**Minimum direct gap and formation energy of crystals that contain cadmium**

This covers 7 crystals that contain cadmium. For each one the table gives minimum direct gap and formation energy, calculated with PBE+D4 in VASP.

| crystal | minimum direct gap (eV) | formation energy (eV/atom) |
|---|---|---|
| CdHgS2 (P3m1) | 0.246 | -0.440 |
| CaCdBr4 (P2/m) | 2.996 | -1.699 |
| ZnCdSe2 (P-4m2) | 0.795 | -0.601 |
| ZnCdSe2 (R3m) | 0.683 | -0.589 |
| CaCdI4 (P2/m) | 2.337 | -1.438 |
| ZnCdSe2 (P3m1) | 0.702 | -0.585 |
| CdSe (zinc blende) | 0.566 | -0.551 |

For formation energy, CdHgS2 is at the top with -0.440 eV/atom. CaCdBr4 is at the bottom with -1.699 eV/atom. Minimum direct gap and formation energy tend to go opposite ways. Where the minimum direct gap is larger, the formation energy is usually lower. It doesn't hold for every pair. ZnCdSe2 (P3m1) has a minimum direct gap of 0.702 eV and ZnCdSe2 (R3m) one of 0.683 eV. Still, the formation energy of ZnCdSe2 (P3m1) (-0.585 eV/atom) is higher than that of ZnCdSe2 (R3m) (-0.589 eV/atom).